We calculated band gaps for 7 crystals of space group C2 with WC, using PySCF, and put the results in the table below. All structures had already been relaxed with PBE before these calculations. The mean atomic mass follows directly from the chemical formula, so no calculation was needed for it.

```
crystal    mean atomic mass (u)  band gap (eV)
SiO2                       20.0          6.236
Si3GeO8                    23.7          4.675
Si3SnO8                    27.6          3.502
Si2SnO6                    30.1          3.265
ZnAl2P2I2                  62.2          0.967
TaNb3P4                    72.9          0.000
Ta3NbP4                    95.0          0.000
```

If you split off the 4 crystals that contain oxygen, their average band gap is 4.420 eV, compared with 0.322 eV for the others. Crystals with a larger band gap mostly have a lower mean atomic mass.